Covered here: 11 point defects in crystals that contain gold, each with its density of states near the Fermi level, outward shift of the neighbours and maximum shift of a host atom as calculated by PBE in the unnamed code.

| crystal | crystal structure | defect | DOS within 0.4 eV of the Fermi level (states/eV per atom) | mean outward shift of neighbours (Å) | max. shift of a host atom (Å) |
|---|---|---|---|---|---|
| CuAgAu3Sn3 | Pm | Au vacancy (site 2 of 3), cell of 31 atoms | 0.45 | −0.16 | 0.22 |
| Cu3AuSn4 | P2/m | Au vacancy, cell of 31 atoms | 0.38 | −0.14 | 0.17 |
| Zr3HfIn6Au6 | I-42m | In vacancy (next to 6 Au, 1 Hf, 2 In and 3 Zr), cell of 31 atoms | 0.69 | −0.10 | 0.33 |
| CuAuSn2 | P-6m2 | Cu-on-Sn antisite (next to 3 Au and 3 Cu), cell of 32 atoms | 0.37 | −0.09 | 0.13 |
| Ti6AgAu | Fm-3m | Ti vacancy, cell of 31 atoms | 1.61 | −0.05 | 0.10 |
| Cd3Ni3Au2 | Pmmm | Au vacancy (next to 4 Cd and 8 Ni), cell of 31 atoms | 0.65 | −0.05 | 0.41 |
| NaAu2 | I4_1/amd | Au vacancy, −0.5% biaxial strain in the (001) plane, cell of 23 atoms | 0.27 | −0.02 | 0.11 |
| Cu8Ag3AuSn4 | Cm | Au-on-Ag antisite (next to 2 Ag, 1 Au, 5 Cu and 4 Sn), cell of 32 atoms | 0.30 | 0.01 | 0.07 |
| Al5Ga3Au4 | P-43m | Ga-on-Au antisite, cell of 24 atoms | 0.30 | 0.03 | 0.09 |
| CuAu6 | R-3m | Au-on-Cu antisite, cell of 28 atoms | 0.29 | 0.05 | 0.10 |
| Zn3Al5Au4 | P-42m | Al vacancy (site 1 of 4), cell of 23 atoms | 0.34 | 0.05 | 0.05 |

Across the table, outward shift of the neighbours mostly falls as maximum shift of a host atom increases, so a larger maximum shift of a host atom tends to mean a smaller outward shift of the neighbours. Consider the Au vacancy in Cd3Ni3Au2 and the Au vacancy in Cu3AuSn4. Although the maximum shift of a host atom of the Au vacancy in Cd3Ni3Au2 is larger (0.41 Å against 0.17 Å), its outward shift of the neighbours is larger: −0.05 Å against −0.14 Å. The Au-on-Cu antisite in CuAu6 is another exception: its maximum shift of a host atom is larger than that of the Au-on-Ag antisite in Cu8Ag3AuSn4 (0.10 Å vs. 0.07 Å), yet its outward shift of the neighbours is larger (0.05 Å vs. 0.01 Å).